# Distance to the site's neighbours, substitution energy and change in volume per atom across arsenic-doped crystals

Listed are 14 arsenic-doped crystals with their distance to the site's neighbours, substitution energy and change in volume per atom, as calculated with MACE-MPA-0 in MACE.

| crystal | crystal structure | defect | mean distance to neighbours (Å) | substitution energy (eV) | change in volume (%) |
|---|---|---|---|---|---|
| WSi2 | P6_222 | As-doped, cell of 27 atoms | 2.6690 | 1.513 | 0.894 |
| W3Si5Ge | Imm2 | As-doped, cell of 27 atoms | 2.6791 | 1.356 | 0.862 |
| Si2GeC | P3m1 | As-doped, cell of 36 atoms | 2.4098 | -0.157 | 6.694 |
| Zn3Se2S | P3m1 | As-doped, cell of 24 atoms | 2.3994 | 1.521 | 0.159 |
| Si5Ge2C | I-4 | As-doped, cell of 32 atoms | 2.4481 | -0.205 | 0.370 |
| ZrHf2TiSi8 | Pm | As-doped, cell of 24 atoms | 2.7085 | 0.142 | 0.799 |
| Sn2Pb2SeS3 | R3m | As-doped, cell of 32 atoms | 2.9344 | 0.950 | 0.250 |
| Ga2TeSe2 | I4_1md | As-doped, cell of 30 atoms | 2.4565 | 1.445 | 0.955 |
| Nb3Ge | Pm-3n | As-doped, cell of 32 atoms | 2.8866 | -0.251 | 0.146 |
| PdPtSi2 | Pmc2_1 | As-doped, cell of 32 atoms | 2.6658 | 0.665 | 0.908 |
| In4CN3 | Pm-3m | As-doped, cell of 32 atoms | 2.5769 | -0.747 | 4.912 |
| MoSiC | I4mm | As-doped, cell of 27 atoms | 2.5293 | -0.888 | 2.156 |
| InP | rock salt | As-doped, cell of 54 atoms | 2.8323 | -0.080 | 0.368 |
| Si3Sn | P-4m2 | As-doped, cell of 32 atoms | 2.4756 | -0.191 | -1.602 |

Of the crystals listed, As-doped Zn3Se2S has the highest substitution energy (1.521 eV) and As-doped MoSiC the lowest substitution energy (-0.888 eV). No clear link between the substitution energy and the change in volume per atom appears here. The 4 crystals that contain carbon have a mean substitution energy of -0.499 eV, the others one of 0.707 eV.